Using SIESTA 5.4.2 and RPBE, the band gap, mean nearest-neighbour distance and bulk modulus were calculated for 7 crystals of four elements, as listed in the table below.

| crystal | band gap (eV) | mean nearest-neighbour distance (Å) | bulk modulus (GPa) |
|---|---|---|---|
| Ba2NbAlO6 (Fm-3m) | 2.9 | 2.185 | 147 |
| MgZnCd2O4 (Pm) | 0.7 | 2.069 | 106 |
| Ba2SnPbO6 (Fm-3m) | 0.0 | 2.321 | 94 |
| MgZnSeS (R3m) | 2.0 | 2.450 | 54 |
| Mg2Zn3Cd2Se7 (R3m) | 1.1 | 2.572 | 49 |
| Li2PbSbN (P4/mmm) | 0.0 | 2.454 | 48 |
| MgCd3Se2S2 (P3m1) | 1.2 | 2.608 | 47 |

No clear link between the band gap and the bulk modulus shows up in these results. The band gaps here come from RPBE, which usually gives smaller values than experiment.